**Crystals of four elements: volume per atom, Poisson's ratio and transverse speed of sound**

This table brings together 14 crystals of four elements and their volume per atom, Poisson's ratio and transverse speed of sound. The numbers come from PBEsol+D3(BJ) calculations run in SIESTA 5.4.2.

| crystal | structure | volume per atom (Å³) | Poisson's ratio | transverse speed of sound (km/s) |
|---|---|---|---|---|
| NaAgAu2F8 | I422 | 13.7 | 0.3409 | 1.6 |
| Ba2AgSbO6 | I4/m | 14.3 | 0.3573 | 2.3 |
| AlGaPN | R3m | 14.9 | 0.2871 | 3.8 |
| SrBiSbO6 | P312 | 15.3 | 0.3079 | 2.5 |
| Ga3AsPN | Imm2 | 17.5 | 0.2724 | 3.2 |
| Li2CdSnS4 | I-42m | 21.4 | 0.3507 | 2.0 |
| MgZnIn4S8 | F-43m | 21.6 | 0.3548 | 2.4 |
| Zn4CdSe3S2 | I-4m2 | 22.0 | 0.3410 | 2.3 |
| In3AsPN | Imm2 | 22.3 | 0.3364 | 2.3 |
| ZnAlAsSe | R3m | 22.4 | 0.3000 | 2.7 |
| GaInAsP | Pmm2 | 23.8 | 0.2805 | 2.7 |
| Cu2HgSnSe4 | I-4 | 24.2 | 0.3799 | 1.6 |
| MgHg3Se2S2 | R3m | 26.0 | 0.4207 | 1.2 |
| Ca8Bi4SO | Cmmm | 27.0 | 0.2384 | 2.5 |

The Poisson's ratio ranges from 0.2384 for Ca8Bi4SO up to 0.4207 for MgHg3Se2S2. As a rule of thumb, the Poisson's ratio tends to be lower where the transverse speed of sound is higher. There are exceptions. Not all crystals follow this pattern. The transverse speed of sound is higher for Ba2AgSbO6 (2.3 km/s) than for NaAgAu2F8 (1.6 km/s), whereas the Poisson's ratio of Ba2AgSbO6 (0.3573) is higher than that of NaAgAu2F8 (0.3409). Comparing AlGaPN with Ca8Bi4SO gives a further exception. Although AlGaPN has the higher transverse speed of sound of the two (3.8 km/s versus 2.5 km/s), its Poisson's ratio is higher: 0.2871 for AlGaPN and 0.2384 for Ca8Bi4SO. The 3 crystals that contain gallium have a mean Poisson's ratio of 0.2800. The others average 0.3389.